Here are the mean nearest-neighbour distance, surface energy and density of states near the Fermi level I calculated for 6 films that contain molybdenum, using PBEsol as implemented in GPAW 26.7.0.

\begin{tabular}{lrrrrr}
\hline
crystal & crystal structure & film & mean nearest-neighbour distance (Å) & surface energy (J/m²) & DOS within 0.2 eV of the Fermi level (states/eV per atom) \\
\hline
MoP4(001) & C2/c & 5.4 Å & 2.2132 & 1.220 & 0.36 \\
ReMo4(100) & C2/m & 12.7 Å & 2.5885 & 3.323 & 0.84 \\
OsMo(11-20) & WC type & 9.6 Å & 2.5893 & 3.211 & 0.80 \\
WMo2(110) & I4/mmm & 6.7 Å & 2.6488 & 3.373 & 1.01 \\
Mo2Si3Ge(010) & Amm2 & 9.1 Å & 2.5433 & 2.271 & 0.48 \\
W4Mo(0001) & R-3m & 9.1 Å & 2.5742 & 3.889 & 0.72 \\
\hline
\end{tabular}

- The density of states near the Fermi level follows the mean nearest-neighbour distance fairly well, in the sense that crystals whose mean nearest-neighbour distance is larger mostly have a higher density of states near the Fermi level too.
- An example that does not follow the pattern is OsMo(11-20), whose mean nearest-neighbour distance of 2.5893 Å exceeds the 2.5885 Å of ReMo4(100), while the density of states near the Fermi level of OsMo(11-20) (0.80 states/eV per atom) is lower than that of ReMo4(100) (0.84 states/eV per atom).
- Of all the crystals in the table, WMo2(110) has the highest density of states near the Fermi level, at 1.01 states/eV per atom, while MoP4(001) has the lowest, at 0.36 states/eV per atom.